### Table of change in volume per atom and distance to the site's neighbours for point defects in crystals that contain oxygen

For 7 point defects in crystals that contain oxygen, the change in volume per atom and distance to the site's neighbours listed here were obtained from calculations with PBE, carried out in Quantum ESPRESSO 7.5.

| crystal | crystal structure | defect | change in volume (%) | mean distance to neighbours (Å) |
|---|---|---|---|---|
| Mg5ZnO6 | P2/m | P-doped, cell of 24 atoms | 9.24 | 2.37 |
| Ta2O5 | Cmmm | 20% N | 2.69 | 2.09 |
| La5YO9 | P3m1 | Ba-doped, cell of 45 atoms | 1.35 | 2.58 |
| SrTi2PbO6 | Pmm2 | 8.33% N | 1.11 | 1.97 |
| FeBO3 | R-3c | Zn-doped, cell of 40 atoms | 0.09 | 2.13 |
| LaCrO3 | R-3c | Ni-doped, cell of 30 atoms | 0.06 | 2.05 |
| VO2 | rutile | 12.5% Cr | −0.16 | 1.95 |

Taken as a whole, the table shows a larger distance to the site's neighbours for crystals whose change in volume per atom is larger. The tendency does not hold for P-doped Mg5ZnO6 and Ba-doped La5YO9. With a change in volume per atom of 9.24 %, P-doped Mg5ZnO6 lies above Ba-doped La5YO9 at 1.35 %, yet the distance to the site's neighbours of P-doped Mg5ZnO6 is smaller, with 2.37 Å against 2.58 Å. Of the crystals in the table, Ba-doped La5YO9 has the largest distance to the site's neighbours, at 2.58 Å, and VO2 with 12.5% Cr the smallest, at 1.95 Å.